What follows is a table of 8 fluorine interstitials with their maximum gap near the Fermi level and defect formation energy. None of the values is measured. All were calculated at the PBE+D3(BJ) level using GPAW.

| crystal | crystal structure | defect | max. gap near the Fermi level (eV) | defect formation energy (eV) |
|---|---|---|---|---|
| Mo2SeS3 | P3m1 | F interstitial, cell of 25 atoms | 0.549 | -0.4 |
| HfNCl | R-3m | F interstitial, cell of 25 atoms | 2.037 | 0.2 |
| GaIn3Se4 | P3m1 | F interstitial, cell of 33 atoms | 0.211 | -2.5 |
| ZrSeS | P3m1 | F interstitial, cell of 28 atoms | 0.627 | -1.7 |
| ZrSe2 | CdI2 type | F interstitial, cell of 25 atoms | 0.327 | -1.7 |
| WSe2 | P6_3/mmc | F interstitial, +2.4% biaxial strain in the (0001) plane, cell of 25 atoms | 0.665 | -0.1 |
| GaInSe2 | P-6m2 | F interstitial, cell of 33 atoms | 0.396 | -2.4 |
| SnSe2 | CdI2 type | F interstitial, cell of 28 atoms | 0.288 | -1.5 |

As a rule, though not a strict one, the crystals with a higher defect formation energy are also those with a larger maximum gap near the Fermi level. One exception is the F interstitial in SnSe2 compared with the F interstitial in GaInSe2. Although the defect formation energy of the F interstitial in SnSe2 is higher, at -1.5 eV against -2.4 eV, its maximum gap near the Fermi level of 0.288 eV is smaller than the 0.396 eV of the F interstitial in GaInSe2.

The defects are neutral, and their energies refer to atoms exchanged with the pure elements.